Results for crystals of space group Pmm2: formation energy and maximum zone-centre phonon frequency without LO shift

Listed below are the formation energy and maximum zone-centre phonon frequency without LO shift of 15 crystals of space group Pmm2. The numbers come from calculations with PBE as the method and the unnamed code as the code. The column of mean atomic mass comes from the formula, not from the calculations.

```json
[
  {"crystal": "VSnPbC", "formation energy (eV/atom)": 0.600, "max. phonon at Γ, no LO shift (cm⁻¹)": 620, "mean atomic mass (u)": 97.2},
  {"crystal": "TaGeSnC", "formation energy (eV/atom)": 0.549, "max. phonon at Γ, no LO shift (cm⁻¹)": 581, "mean atomic mass (u)": 96.1},
  {"crystal": "LiZrNbAg", "formation energy (eV/atom)": 0.188, "max. phonon at Γ, no LO shift (cm⁻¹)": 432, "mean atomic mass (u)": 74.7},
  {"crystal": "GaIn5N6", "formation energy (eV/atom)": 0.058, "max. phonon at Γ, no LO shift (cm⁻¹)": 588, "mean atomic mass (u)": 60.7},
  {"crystal": "In2CuAg4Au", "formation energy (eV/atom)": -0.041, "max. phonon at Γ, no LO shift (cm⁻¹)": 158, "mean atomic mass (u)": 115.2},
  {"crystal": "Ag5AuSn2", "formation energy (eV/atom)": -0.043, "max. phonon at Γ, no LO shift (cm⁻¹)": 143, "mean atomic mass (u)": 121.7},
  {"crystal": "AlIn5N6", "formation energy (eV/atom)": -0.083, "max. phonon at Γ, no LO shift (cm⁻¹)": 640, "mean atomic mass (u)": 57.1},
  {"crystal": "ZrTi2VSi4", "formation energy (eV/atom)": -0.457, "max. phonon at Γ, no LO shift (cm⁻¹)": 409, "mean atomic mass (u)": 43.8},
  {"crystal": "LiInTeO", "formation energy (eV/atom)": -0.933, "max. phonon at Γ, no LO shift (cm⁻¹)": 398, "mean atomic mass (u)": 66.3},
  {"crystal": "TaVN2", "formation energy (eV/atom)": -1.093, "max. phonon at Γ, no LO shift (cm⁻¹)": 628, "mean atomic mass (u)": 65.0},
  {"crystal": "Hf3TiS8", "formation energy (eV/atom)": -1.402, "max. phonon at Γ, no LO shift (cm⁻¹)": 382, "mean atomic mass (u)": 70.0},
  {"crystal": "SrSn2PbO6", "formation energy (eV/atom)": -1.746, "max. phonon at Γ, no LO shift (cm⁻¹)": 697, "mean atomic mass (u)": 62.8},
  {"crystal": "Ca2TiSnO6", "formation energy (eV/atom)": -2.580, "max. phonon at Γ, no LO shift (cm⁻¹)": 751, "mean atomic mass (u)": 34.3},
  {"crystal": "Ba2TiSnO6", "formation energy (eV/atom)": -2.633, "max. phonon at Γ, no LO shift (cm⁻¹)": 654, "mean atomic mass (u)": 53.7},
  {"crystal": "Sr2TiSnO6", "formation energy (eV/atom)": -2.639, "max. phonon at Γ, no LO shift (cm⁻¹)": 730, "mean atomic mass (u)": 43.8}
]
```

Crystals with a higher maximum zone-centre phonon frequency without LO shift tend to have a lower mean atomic mass. TaVN2 and ZrTi2VSi4 go against this tendency: TaVN2 has the higher maximum zone-centre phonon frequency without LO shift (628 cm⁻¹ against 409 cm⁻¹), yet its mean atomic mass is higher, 65.0 u against 43.8 u. Of all crystals in the table, Ca2TiSnO6 has the highest maximum zone-centre phonon frequency without LO shift, at 751 cm⁻¹, and Ag5AuSn2 the lowest, at 143 cm⁻¹.